## Table of mean nearest-neighbour distance, surface energy, band gap and ionisation energy for films that contain nitrogen

The table below lists the mean nearest-neighbour distance, surface energy, band gap and ionisation energy of 6 films that contain nitrogen, all calculated with PBE+D3(BJ) in SIESTA.

```json
[
  {"crystal": "Si3N4(0001)", "crystal structure": "P6_3/m", "film": "5.9 Å", "mean nearest-neighbour distance (Å)": 1.68, "surface energy (J/m²)": 3.1, "band gap (eV)": 2.189, "ionisation energy (eV)": 6.095},
  {"crystal": "Al2PN(11-20)", "crystal structure": "P3m1", "film": "3.5 Å", "mean nearest-neighbour distance (Å)": 1.93, "surface energy (J/m²)": 0.8, "band gap (eV)": 2.638, "ionisation energy (eV)": 5.705},
  {"crystal": "MgSnN2(11-20)", "crystal structure": "R3m", "film": "3.4 Å", "mean nearest-neighbour distance (Å)": 1.99, "surface energy (J/m²)": 1.4, "band gap (eV)": 1.202, "ionisation energy (eV)": 5.350},
  {"crystal": "Sn3N4(0001)", "crystal structure": "P6_3/m", "film": "6.9 Å", "mean nearest-neighbour distance (Å)": 2.10, "surface energy (J/m²)": 1.4, "band gap (eV)": 0.239, "ionisation energy (eV)": 5.170},
  {"crystal": "CaGeN2(110)", "crystal structure": "I-42d", "film": "5.7 Å", "mean nearest-neighbour distance (Å)": 1.98, "surface energy (J/m²)": 1.7, "band gap (eV)": 1.587, "ionisation energy (eV)": 4.108},
  {"crystal": "LuCuIN(11-20)", "crystal structure": "P3m1", "film": "5.6 Å", "mean nearest-neighbour distance (Å)": 2.13, "surface energy (J/m²)": 1.1, "band gap (eV)": 0.946, "ionisation energy (eV)": 3.505}
]
```

There is a general tendency for the mean nearest-neighbour distance to be smaller where the band gap is larger. One deviation concerns Al2PN(11-20) and Si3N4(0001), where the band gap is larger for Al2PN(11-20) (2.638 eV, compared with 2.189 eV for Si3N4(0001)) but the mean nearest-neighbour distance of Al2PN(11-20) (1.93 Å) is larger than that of Si3N4(0001) (1.68 Å). Among these crystals, LuCuIN(11-20) has the largest mean nearest-neighbour distance, 2.13 Å, and Si3N4(0001) the smallest mean nearest-neighbour distance, 1.68 Å.